**Calculated minimum optical phonon frequency, maximum zone-centre phonon frequency without LO shift and volume per atom of crystals that contain nickel**

Listed here are 11 crystals that contain nickel together with their minimum optical phonon frequency, maximum zone-centre phonon frequency without LO shift and volume per atom, each calculated with PET-OMAD-S in UPET 0.3.1.

| crystal | structure | min. optical phonon at Γ (cm⁻¹) | max. phonon at Γ, no LO shift (cm⁻¹) | volume per atom (Å³) |
|---|---|---|---|---|
| Al2CoNi | P4/mmm | 181.0 | 373.37 | 11.50 |
| AlGaNi2 | Heusler | 144.8 | 301.80 | 11.78 |
| AlNi | P2_13 | 159.9 | 388.33 | 12.00 |
| NiPtSi2 | Pmc2_1 | 74.5 | 410.53 | 13.33 |
| HfNi2 | cubic Laves | 95.8 | 348.99 | 13.34 |
| CdNiO4 | Imma | 17.7 | 846.32 | 14.46 |
| YNi2 | cubic Laves | 126.8 | 266.69 | 14.71 |
| Cd3Ni3Au2 | Pmmm | 61.0 | 206.49 | 15.14 |
| NiSb | NiAs type | 141.3 | 257.23 | 16.87 |
| NiSe | wurtzite | 59.0 | 280.02 | 17.89 |
| SrNiCl6 | R-3m | −40.3 | 338.01 | 22.98 |

SrNiCl6 shows the largest volume per atom, 22.98 Å³, whereas Al2CoNi shows the smallest, 11.50 Å³. The volume per atom and the minimum optical phonon frequency tend to move in opposite directions: where the volume per atom is larger, the minimum optical phonon frequency is mostly lower. The tendency does not hold for NiSb and NiPtSi2. Although the volume per atom of NiSb is larger (16.87 Å³, compared with 13.33 Å³), its minimum optical phonon frequency of 141.3 cm⁻¹ is higher than the 74.5 cm⁻¹ of NiPtSi2. The mean volume per atom is 11.76 Å³ among the 3 crystals that contain aluminium and 16.09 Å³ among those that do not. For CdNiO4 and YNi2 the volume per atom is 14.46 Å³ and 14.71 Å³, nearly equal, whereas the minimum optical phonon frequency is clearly different, 17.7 cm⁻¹ and 126.8 cm⁻¹.

Where a phonon frequency appears with a minus sign in the table, it represents an imaginary mode. The structure in question is therefore not stable in this arrangement.